Computed transverse speed of sound, density, bulk modulus and mean nearest-neighbour distance of selected crystals of space group P31m

Below are the transverse speed of sound, density, bulk modulus and mean nearest-neighbour distance of 13 crystals of space group P31m. They were calculated, not measured. The method was PET-OMat-S, and the program was UPET 0.3.1.

```
crystal        transverse speed of sound (km/s)  density (g/cm³)  bulk modulus (GPa)  mean nearest-neighbour distance (Å)
Cd6Te2SeS3                                1.674             5.10               43.93                               2.6334
Cd12TeSe2S9                               1.839             4.83               49.37                               2.5902
ZrRuSb                                    2.464             8.98              136.48                               2.7106
Al2In3BSb3P3                              2.647             4.61               58.24                               2.3465
Al2GaIn3As3P3                             2.725             4.35               60.32                               2.5028
Ga5InAs3P3                                2.853             4.66               62.35                               2.4399
Si5Ge4Sn3                                 2.993             4.31               58.27                               2.4926
Y3Al2InN6                                 3.093             4.72              122.24                               2.0406
Sc2Ga3InN6                                3.492             5.12              140.13                               2.0096
ScAl2In3N6                                3.623             5.27              142.44                               1.9998
Ta2Nb3WC3N3                               3.689            11.45              314.07                               2.1963
Sc3Al2InN6                                3.903             4.02              145.64                               1.9930
Zn3Si2GeC3S3                              4.122             4.31              116.93                               2.0592
```

In most pairs of crystals, the one with the larger mean nearest-neighbour distance has the lower transverse speed of sound. Compare Zn3Si2GeC3S3 with ScAl2In3N6. Zn3Si2GeC3S3 has the larger mean nearest-neighbour distance of the two, 2.0592 Å against 1.9998 Å. Its transverse speed of sound is still higher, 4.122 km/s against 3.623 km/s. This pair is an exception. Y3Al2InN6 and Zn3Si2GeC3S3 are close in mean nearest-neighbour distance, with 2.0406 Å and 2.0592 Å. They are far apart in transverse speed of sound, with 3.093 km/s and 4.122 km/s. The transverse speed of sound ranges from 1.674 km/s for Cd6Te2SeS3 to 4.122 km/s for Zn3Si2GeC3S3.